Results for point defects in crystals that contain selenium: distance to the site's neighbours and change in volume per atom

The table lists the distance to the site's neighbours and change in volume per atom of 11 point defects in crystals that contain selenium, calculated with SevenNet-l3i5 in SevenNet.

```
crystal     crystal structure                      defect  mean distance to neighbours (Å)  change in volume (%)
Mg2Zn2Se3S               P3m1   N-doped, cell of 32 atoms                             2.04                 -2.30
Zn2InCuSe4              I-42m  Ni-doped, cell of 32 atoms                             2.35                 -0.53
ZnCdSe2                   R3m  Ga-doped, cell of 28 atoms                             2.47                 -1.51
Cu2ZnSnSe4                I-4  Hf-doped, cell of 32 atoms                             2.55                 -0.13
CdSe                 wurtzite                      25% Nb                             2.60                 -2.14
Cd5HgSe5S                  R3  Sb-doped, cell of 48 atoms                             2.81                  0.97
ZnCd5Te5Se               P3m1  Sb-doped, cell of 36 atoms                             2.81                  0.04
Sn4PbSe5               I4/mmm                       4% As                             2.99                 -0.49
CaSe                rock salt  Bi-doped, cell of 32 atoms                             3.00                  0.14
SnPbTeSe                  R3m                      25% Bi                             3.16                 -0.35
SnPb3Se4                Pm-3m                    6.25% Cl                             3.18                  0.51
```

Of all entries, SnPb3Se4 with 6.25% Cl has the largest distance to the site's neighbours, at 3.18 Å. N-doped Mg2Zn2Se3S has the smallest, at 2.04 Å. Where the distance to the site's neighbours is larger, the change in volume per atom is mostly larger too.

The trend does not hold for SnPbTeSe with 25% Bi against Sb-doped Cd5HgSe5S. Although SnPbTeSe with 25% Bi has a larger distance to the site's neighbours, 3.16 Å compared with 2.81 Å, its change in volume per atom of -0.35 % is smaller than the 0.97 % of Sb-doped Cd5HgSe5S. Dividing the table by whether the crystals contain lead gives 3 crystals with a mean distance to the site's neighbours of 3.11 Å and a remainder with a mean of 2.58 Å.